Let's start with the table. It holds the Young's modulus and elastic constant C11 of 20 crystals of three elements, all computed with PET-OMat-S in UPET.

```
crystal      structure  Young's modulus (GPa)  C11 (GPa)
NiMoSi    half-Heusler                   58.6        189
NiPdGe2           Pmm2                  100.4        132
KNaSn7            P3m1                   15.8         40
CaCdO2           P-4m2                   54.1        124
MnFe2Ni9         P-3m1                  239.7        332
ScHfMn4          F-43m                   53.2        179
FeNi3Pt           I4mm                  210.6        330
Na2Be3S4         P-6m2                   48.6        119
PdPtTe4          P-3m1                   67.3        124
Nb2MnCo3      P6_3/mmc                  255.6        334
NbCrC2           P-6m2                  465.1        499
Ta8Si7C          Fm-3m                  134.2        312
GeSnS2          P4/mmm                   69.8         86
Fe2CoPt5        P4/mmm                  231.7        337
TiAl2Ag          P-6m2                  141.5        166
ZrFe2O4         spinel                  100.8        180
Ti2CoCu         P4/nmm                  160.8        202
CoIr2Ru2           R3m                  438.0        557
AuRhPb4           I422                   43.0         82
Mn3HgTe4         P-3m1                   20.1         40
```

If you sort by Young's modulus, the elastic constant C11 tends to climb along with it. It is a tendency, not a strict rule. Not every pair fits. For GeSnS2 the Young's modulus is 69.8 GPa and for ScHfMn4 it is 53.2 GPa, so GeSnS2 is ahead there. Its elastic constant C11, however, is lower: 86 GPa for GeSnS2, 179 GPa for ScHfMn4. Comparing NiPdGe2 with NiMoSi likewise goes against the trend. With 100.4 GPa, NiPdGe2 has a higher Young's modulus than NiMoSi at 58.6 GPa, but NiPdGe2 ends up with an elastic constant C11 of 132 GPa, which is lower than the 189 GPa we get for NiMoSi.